Calculations with PBEsol in GPAW 26.7.0 gave the minimum direct gap and shear modulus shown here for 8 crystals of four elements.

| crystal | minimum direct gap (eV) | shear modulus (GPa) |
|---|---|---|
| Na3Li3I2Cl4 (P2/m) | 3.0 | 14.35 |
| KPb2PCl2 (P-6m2) | 0.5 | 15.31 |
| Mg2ScCuS4 (I-42m) | 2.2 | 16.04 |
| AlInTeC (R3m) | 0.5 | 29.17 |
| AlGa2InS6 (R3) | 1.1 | 34.67 |
| ZnCu2SiS4 (I-4) | 1.6 | 37.26 |
| BaSnP2O8 (P-3m1) | 3.7 | 40.10 |
| BaTaNO2 (P4/mmm) | 0.2 | 133.01 |

No clear relation between shear modulus and minimum direct gap is seen in this table.